Band gaps of crystals that contain molybdenum

For this part of the report we calculated the band gaps of 14 crystals that contain molybdenum using vdW-DF-cx in VASP, and the results are collected in the table. We did not relax the structures in this step. They had already been relaxed with PBE+D3(BJ). We did not need any calculation for the mean atomic mass, because it comes straight from the formula.

| crystal | structure | band gap (eV) | mean atomic mass (u) |
|---|---|---|---|
| TaMoS4 | P-6m2 | 0.000 | 68 |
| MoS2 | R3m | 0.752 | 53 |
| Mo2Se3S | P3m1 | 0.636 | 77 |
| NbMoSe4 | P-6m2 | 0.000 | 84 |
| W3MoSe8 | Pmm2 | 0.782 | 107 |
| W2Mo2Se7S | Cm | 0.744 | 95 |
| WMoSe4 | P-6m2 | 0.749 | 99 |
| WMoSe2S2 | P3m1 | 0.702 | 84 |
| WMo3Se8 | P-6m2 | 0.721 | 92 |
| TaMo3Te3Se5 | Pm | 0.000 | 104 |
| WMo2S6 | Cm | 0.809 | 63 |
| WMoSe2S2 | Pm | 0.756 | 84 |
| TiWMo2Se8 | P-6m2 | 0.000 | 88 |
| WMoSe4 | Pmma | 0.734 | 99 |

In this table we could not see any clear relation between the mean atomic mass and the band gap. The 9 crystals that contain tungsten have a mean band gap of 0.666 eV, compared with 0.278 eV for the others.

Calculations like these do not tell us whether all of these crystals can actually be made, and some of them exist only on paper.